**Elastic constant C13, elastic constant C44, elastic constant C11 and elastic constant C33 in a set of crystals that contain tungsten**

We calculated the elastic constant C13, elastic constant C44, elastic constant C11 and elastic constant C33 of 8 crystals that contain tungsten with PBEsol in the unnamed code, and the table collects the results.

```
crystal,structure,C13 (GPa),C44 (GPa),C11 (GPa),C33 (GPa)
V4W3,I4/mmm,185.27,21,379,372.7
TaW3,P4_2/mmc,159.57,76,561,519.3
Ta3Ru2W,P4/mmm,187.31,97,375,428.3
TaAl2W5,P-4m2,130.35,119,514,495.2
TiTaWC3,I4mm,122.66,174,628,704.5
AlWMoC,P3m1,138.35,175,365,424.1
VWC2,P-6m2,169.83,190,600,843.6
WMo3N4,P6_3mc,250.63,301,576,800.2
```

Among these crystals, TiTaWC3 has the lowest elastic constant C13, 122.66 GPa, while that of WMo3N4 is highest, 250.63 GPa. In this table, the elastic constant C13 and the elastic constant C11 show no clear relation. The 3 crystals that contain carbon have a mean elastic constant C13 of 143.61 GPa, the others one of 182.63 GPa.